## Calculated effective electron mass and band gap of crystals of space group I4/mcm that contain oxygen

Listed here are 13 crystals of space group I4/mcm that contain oxygen with their effective electron mass and band gap, each obtained from a PBEsol calculation in Quantum ESPRESSO.

```
crystal  electron mass (mₑ)  band gap (eV)
ScAlO3                 1.19            2.8
CaZrO3                 0.87            3.7
SrZrO3                 0.69            3.7
K3SeO4F                0.66            4.1
YAlO3                  0.63            3.6
SrHfO3                 0.63            4.2
SrTiO3                 0.59            2.0
BaZrO3                 0.49            3.2
MgZrO3                 0.33            2.0
CdTiO3                 0.32            1.8
PbZrO3                 0.30            2.1
TiZnO3                 0.30            1.6
AlInO3                 0.22            0.9
```

Crystals with a larger band gap mostly have a larger effective electron mass as well, though not in every case. For SrHfO3 and ScAlO3, things go the other way: SrHfO3 leads in band gap with 4.2 eV against 2.8 eV, but its effective electron mass is smaller, at 0.63 mₑ compared with 1.19 mₑ. The largest effective electron mass in the table belongs to ScAlO3, at 1.19 mₑ, and the smallest to AlInO3, at 0.22 mₑ.